## Crystals that contain lead: Young's modulus and maximum zone-centre phonon frequency without LO shift

The following table gives Young's modulus and maximum zone-centre phonon frequency without LO shift for each of 13 crystals that contain lead, as calculated at the LDA level in SIESTA.

| crystal | structure | Young's modulus (GPa) | max. phonon at Γ, no LO shift (cm⁻¹) |
|---|---|---|---|
| SnPbC2 | P-4m2 | 179.56 | 594 |
| LiAgPbN2 | P-4m2 | 94.27 | 468 |
| SnPbO2 | P4mm | 57.97 | 453 |
| Si6SnPb | R3m | 103.08 | 450 |
| PbO | P4/nmm | 39.25 | 426 |
| Ge2Pb3C | I-4m2 | 50.04 | 403 |
| Li2CuPb | F-43m | 83.86 | 390 |
| Li2MgPb | Heusler | 57.85 | 343 |
| Li2CdPb | Heusler | 64.09 | 320 |
| NaLi2Pb | Heusler | 46.60 | 301 |
| Li2InPb | Heusler | 53.50 | 297 |
| Cs2CdPbI6 | Fm-3m | 25.36 | 143 |
| PtPb2 | fluorite | 44.41 | 111 |

There is a general tendency for the maximum zone-centre phonon frequency without LO shift to be higher in crystals whose Young's modulus is higher. Against this trend, Li2CdPb has a higher Young's modulus than PbO (64.09 GPa versus 39.25 GPa), and still the maximum zone-centre phonon frequency without LO shift of Li2CdPb is lower: 320 cm⁻¹ against 426 cm⁻¹.